**Table of density and volume per atom: crystals that contain fluorine**

We calculated the density and volume per atom of 13 crystals that contain fluorine with SevenNet-0 in SevenNet 0.13.0 and give the results in the table. The mean atomic mass needs no calculation of the crystal. It is fixed by the chemical formula.

| crystal | density (g/cm³) | volume per atom (Å³) | mean atomic mass (u) |
|---|---|---|---|
| Rb3CeF6 (Fm-3m) | 3.5 | 24.447 | 51.1 |
| CsSnF3 (cubic perovskite) | 4.6 | 22.124 | 61.7 |
| PbF2 (fluorite) | 7.5 | 18.012 | 81.7 |
| ZrVF6 (Fm-3m) | 3.0 | 17.805 | 32.0 |
| TlH2F (P4/mmm) | 5.4 | 17.213 | 56.3 |
| Li2ClF (P3m1) | 1.8 | 15.722 | 17.1 |
| Y4N3F3 (P2/m) | 5.0 | 15.019 | 45.5 |
| Na2LiFeF6 (P-3m1) | 2.7 | 13.829 | 22.3 |
| NaAgH2F4 (C2/m) | 3.2 | 13.383 | 26.1 |
| GaHF2 (P4/mmm) | 3.5 | 12.732 | 27.2 |
| Li4MnF7 (F-43m) | 2.3 | 12.721 | 18.0 |
| NaHF2 (R-3m) | 2.1 | 12.323 | 15.5 |
| MgF2 (fluorite) | 3.3 | 10.490 | 20.8 |

Crystals with a larger volume per atom mostly have a higher mean atomic mass as well, though not in every case. Li2ClF and GaHF2 go the other way. Although the volume per atom of Li2ClF is larger (15.722 Å³ versus 12.732 Å³), its mean atomic mass of 17.1 u is lower than the 27.2 u found for GaHF2. A similar volume per atom does not mean a similar mean atomic mass: PbF2 and ZrVF6 have volumes per atom of 18.012 Å³ and 17.805 Å³ but mean atomic masses of 81.7 u and 32.0 u.